## Films with (11-20) faces: surface energy and mean nearest-neighbour distance

The values in the table are computed ones: the surface energy and mean nearest-neighbour distance of 14 films with (11-20) faces, from PBEsol runs in the unnamed plane-wave code.

```
crystal,crystal structure,film,surface energy (J/m²),mean nearest-neighbour distance (Å)
KBrO3(11-20),R3m,5.9 Å,0.16,1.8778
TiAlBi2O6(11-20),R-3,5.5 Å,0.59,1.8876
Mg2ZnO3(11-20),P-3m1,6.0 Å,1.98,1.9965
MoN(11-20),P6_3/mmc,4.2 Å,2.69,2.0554
TiTaWC3(11-20),P3m1,4.6 Å,3.54,2.0928
ZrHfNbN3(11-20),P3m1,7.9 Å,2.83,2.1185
CoSe(11-20),NiAs type,3.5 Å,0.16,2.3009
CaCuP(11-20),P6_3/mmc,8.0 Å,1.24,2.4311
Hg2SeS(11-20),P3m1,6.4 Å,0.22,2.5243
Ta2AsP(11-20),P-6m2,5.0 Å,2.31,2.5261
ThCu2(11-20),P6/mmm,10.8 Å,1.72,2.6420
GaInSb2(11-20),P3m1,11.1 Å,0.40,2.6816
MgTe(11-20),NiAs type,8.4 Å,0.36,2.8601
K4PdPt(11-20),R-3m,5.4 Å,0.22,3.1156
```

We looked for a trend between the surface energy and the mean nearest-neighbour distance here and found none worth stating.